Each row holds one of 20 point defects in crystals that contain phosphorus. The columns give the change in volume per atom and distance to the site's neighbours, calculated with CHGNet 0.3.0 in the chgnet package.

```json
[
  {"crystal": "AlGaPN", "crystal structure": "P3m1", "defect": "25% Pb", "change in volume (%)": 6.1, "mean distance to neighbours (Å)": 2.3328},
  {"crystal": "AlP", "crystal structure": "wurtzite", "defect": "25% Sn", "change in volume (%)": 5.6, "mean distance to neighbours (Å)": 2.6012},
  {"crystal": "SrCo2P2", "crystal structure": "I4/mmm", "defect": "10% Sb", "change in volume (%)": 3.0, "mean distance to neighbours (Å)": 2.4890},
  {"crystal": "AlGaInP3", "crystal structure": "C222_1", "defect": "Cd-doped, cell of 24 atoms", "change in volume (%)": 1.9, "mean distance to neighbours (Å)": 2.5528},
  {"crystal": "GaIn2As2P", "crystal structure": "P3m1", "defect": "Pb-doped, cell of 24 atoms", "change in volume (%)": 1.4, "mean distance to neighbours (Å)": 2.8037},
  {"crystal": "In6Sb5P", "crystal structure": "P-3m1", "defect": "6.67% Sn", "change in volume (%)": 1.1, "mean distance to neighbours (Å)": 3.1377},
  {"crystal": "Al3GaP2N2", "crystal structure": "Pm", "defect": "Ge-doped, cell of 32 atoms", "change in volume (%)": 0.7, "mean distance to neighbours (Å)": 2.4428},
  {"crystal": "BP", "crystal structure": "wurtzite", "defect": "Si-doped, cell of 36 atoms", "change in volume (%)": 0.7, "mean distance to neighbours (Å)": 2.0532},
  {"crystal": "GaP", "crystal structure": "zinc blende", "defect": "Ag-doped, cell of 54 atoms", "change in volume (%)": 0.5, "mean distance to neighbours (Å)": 2.5102},
  {"crystal": "GaIn3P4", "crystal structure": "P-43m", "defect": "Si-doped, cell of 32 atoms", "change in volume (%)": 0.5, "mean distance to neighbours (Å)": 2.5053},
  {"crystal": "GaInP2", "crystal structure": "R3m", "defect": "25% Zn", "change in volume (%)": 0.1, "mean distance to neighbours (Å)": 2.4097},
  {"crystal": "CaCd2P2", "crystal structure": "P-3m1", "defect": "Si-doped, cell of 30 atoms", "change in volume (%)": 0.1, "mean distance to neighbours (Å)": 2.8187},
  {"crystal": "Al2In3AsP4", "crystal structure": "Cm", "defect": "Cd-doped, cell of 30 atoms", "change in volume (%)": 0.0, "mean distance to neighbours (Å)": 2.5787},
  {"crystal": "Ga2InP3", "crystal structure": "Imm2", "defect": "6.67% Si, −1% biaxial strain in the (001) plane", "change in volume (%)": -0.1, "mean distance to neighbours (Å)": 2.4578},
  {"crystal": "NbP", "crystal structure": "Fdd2", "defect": "5.56% S, +0.75% biaxial strain in the (110) plane", "change in volume (%)": -0.1, "mean distance to neighbours (Å)": 2.5723},
  {"crystal": "MoP", "crystal structure": "WC type", "defect": "5.56% S", "change in volume (%)": -0.4, "mean distance to neighbours (Å)": 2.4760},
  {"crystal": "Mo2As3P", "crystal structure": "Cm", "defect": "5.56% Si", "change in volume (%)": -0.5, "mean distance to neighbours (Å)": 2.7154},
  {"crystal": "Ir2P", "crystal structure": "antifluorite", "defect": "Mn-doped, cell of 24 atoms", "change in volume (%)": -0.6, "mean distance to neighbours (Å)": 2.3753},
  {"crystal": "MnP2O6", "crystal structure": "P-31m", "defect": "N-doped, cell of 27 atoms", "change in volume (%)": -0.7, "mean distance to neighbours (Å)": 1.7124},
  {"crystal": "In4Sb2AsP", "crystal structure": "Cm", "defect": "25% Si, +3% biaxial strain in the (001) plane", "change in volume (%)": -3.3, "mean distance to neighbours (Å)": 2.5670}
]
```

The change in volume per atom varies without a clear pattern when the crystals are compared by distance to the site's neighbours.